# Crystals of space group C2/m that contain tin: Poisson's ratio, bulk modulus, longitudinal speed of sound and formation energy

Here we compare 15 crystals of space group C2/m that contain tin. For each one the table gives the Poisson's ratio, bulk modulus, longitudinal speed of sound and formation energy. The values come from MACE-MPA-0 calculations in MACE 0.3.16.

| crystal | Poisson's ratio | bulk modulus (GPa) | longitudinal speed of sound (km/s) | formation energy (eV/atom) |
|---|---|---|---|---|
| Mg4SiSnO8 | 0.28 | 142.74 | 7.8 | -2.593 |
| HfSiSn2O8 | 0.28 | 194.71 | 6.9 | -2.445 |
| Al2Ga2SnO8 | 0.30 | 152.88 | 7.2 | -2.395 |
| ZrSiSn2O8 | 0.28 | 189.72 | 7.4 | -2.387 |
| TiSiSn2O8 | 0.27 | 201.90 | 7.9 | -2.318 |
| Sr2RuSnO6 | 0.35 | 140.84 | 5.7 | -2.105 |
| SiGe2SnO8 | 0.25 | 212.21 | 8.0 | -1.995 |
| Ga4SnO8 | 0.30 | 136.61 | 6.3 | -1.969 |
| RuSnPb2O6 | 0.34 | 135.79 | 4.7 | -1.289 |
| ZrWSn2S8 | 0.24 | 38.01 | 3.9 | -0.678 |
| HfPtSn2Se8 | 0.28 | 26.35 | 2.6 | -0.571 |
| ZnTl2SnS4 | 0.27 | 24.36 | 2.6 | -0.436 |
| Na6CdSn2 | 0.33 | 16.89 | 2.9 | -0.176 |
| GeSnBi4Te8 | 0.39 | 36.86 | 2.5 | -0.091 |
| WGeSn | 0.29 | 165.45 | 4.8 | 0.266 |

The bulk modulus ranges from 16.89 GPa for Na6CdSn2 to 212.21 GPa for SiGe2SnO8. The table shows a trend. The longitudinal speed of sound is usually higher in crystals whose bulk modulus is higher. An exception is HfSiSn2O8 against Mg4SiSnO8: HfSiSn2O8 has the higher bulk modulus of the two (194.71 GPa against 142.74 GPa), yet its longitudinal speed of sound of 6.9 km/s is lower than that of Mg4SiSnO8 (7.8 km/s). We see the same break with GeSnBi4Te8 and Na6CdSn2. For GeSnBi4Te8, the bulk modulus is 36.86 GPa and the longitudinal speed of sound is 2.5 km/s. For Na6CdSn2, the bulk modulus is 16.89 GPa and the longitudinal speed of sound is 2.9 km/s. So GeSnBi4Te8 has the higher bulk modulus, yet its longitudinal speed of sound is lower. Follow one element down its group: TiSiSn2O8 201.90 GPa, ZrSiSn2O8 189.72 GPa, HfSiSn2O8 194.71 GPa. The bulk modulus does not change in one direction. The 9 crystals that contain oxygen have a mean bulk modulus of 167.49 GPa. The others have a mean of 51.32 GPa.